**Computed change in volume per atom, density of states near the Fermi level and distance to the site's neighbours for a set of cadmium-doped crystals**

The table below lists the change in volume per atom, density of states near the Fermi level and distance to the site's neighbours of 8 cadmium-doped crystals, calculated with LDA in CP2K 2026.2.

```
crystal    crystal structure                                                              defect  change in volume (%)  DOS within 0.4 eV of the Fermi level (states/eV per atom)  mean distance to neighbours (Å)
GaTe                P6_3/mmc                                          Cd-doped, cell of 32 atoms                   0.1                                                      0.105                           2.6902
AlGaBiAs                 R3m                                          Cd-doped, cell of 28 atoms                   0.7                                                      0.116                           2.7065
AlGaAsN                 P3m1  Cd-doped, −1% biaxial strain in the (0001) plane, cell of 36 atoms                   1.4                                                      0.159                           2.1647
GaInSbP                 P3m1                                          Cd-doped, cell of 36 atoms                  -0.9                                                      0.180                           2.6389
GaIn2SeS3               P3m1                                          Cd-doped, cell of 28 atoms                  -0.7                                                      0.329                           2.6676
GeSb2Te4                R-3m                                          Cd-doped, cell of 28 atoms                  -0.6                                                      0.421                           2.9808
CaAl2            cubic Laves                                          Cd-doped, cell of 48 atoms                   0.4                                                      0.505                           2.8113
LaMgNi4                F-43m                                          Cd-doped, cell of 24 atoms                   0.4                                                      0.840                           2.9269
```

Among the crystals in the table, Cd-doped AlGaAsN has the largest change in volume per atom, at 1.4 %, and Cd-doped GaInSbP has the smallest change in volume per atom, at -0.9 %. The data do not indicate a systematic dependence of the change in volume per atom on the density of states near the Fermi level. Of the crystals in the table, 3 contain aluminium. Their change in volume per atom averages 0.8 %, against -0.3 % for the others.